Tabulated maximum atomic spin moment and band gap on the k-point mesh of crystals of space group C2/m

For 12 crystals of space group C2/m, the maximum atomic spin moment and band gap on the k-point mesh were calculated with r2SCAN in VASP 6.6.1. The values are collected in the following table. Before these calculations, all structures were relaxed with PBE+U. Gaps under 0.1 eV are given as zero. The mean atomic mass in the table is not a calculated result but follows directly from the chemical formula.

```
crystal,mean atomic mass (u),max. spin moment of an atom (μB),gap on the k-point mesh (eV)
Ni5MoO8,37.0,1.6,0.60
Sr2Mn3F10,35.3,4.6,3.00
Zn4Fe3CoO8,38.5,3.6,0.00
RbNa7Fe2O6,28.4,3.5,0.48
FeWSn2O6,57.3,3.7,0.53
Mn2NiCu3O6,37.9,3.6,0.00
V3CrCdO10,31.8,2.8,0.80
RbV4O10,29.9,0.4,0.00
Cr2NiCu3O6,37.4,2.9,0.00
CrFe3Ag3O8,44.7,4.0,0.00
LiHf2NiF11,42.1,1.8,3.46
KVMo2O8,34.2,1.8,0.84
```

Here the maximum atomic spin moment varies without clear regard to the band gap on the k-point mesh.